## Minimum direct gap and effective electron mass computed for crystals of space group Imm2 that contain oxygen

Here are 11 crystals of space group Imm2 that contain oxygen with their minimum direct gap and effective electron mass. The values were calculated with PBEsol, using VASP.

| crystal | minimum direct gap (eV) | electron mass (mₑ) |
|---|---|---|
| TiSiGeSnO8 | 1.92 | 1.415 |
| Zn3Sn2O5 | 1.97 | 0.509 |
| AlGaIn2O6 | 2.16 | 0.311 |
| Si2SnCO8 | 2.51 | 0.346 |
| ScAl2GaO6 | 2.65 | 0.505 |
| Ge2N2O | 3.07 | 0.332 |
| LuGaO3 | 3.34 | 0.315 |
| Mg2GeH2O5 | 3.86 | 0.438 |
| MgHfAl2O6 | 3.93 | 1.003 |
| SrHfAl2O6 | 4.01 | 1.112 |
| CaHfAl2O6 | 4.14 | 1.091 |

There is no clear pattern linking the minimum direct gap to the effective electron mass in these data. The minimum direct gap is almost identical for Mg2GeH2O5 and MgHfAl2O6, at 3.86 eV and 3.93 eV. Their effective electron mass is not: 0.438 mₑ for Mg2GeH2O5 and 1.003 mₑ for MgHfAl2O6. Of the crystals in the table, CaHfAl2O6 has the largest minimum direct gap (4.14 eV) and TiSiGeSnO8 the smallest minimum direct gap (1.92 eV). Look at MgHfAl2O6 3.93 eV, CaHfAl2O6 4.14 eV, SrHfAl2O6 4.01 eV, where just one element goes down the periodic table within its group. The minimum direct gap does not move in one direction along the series.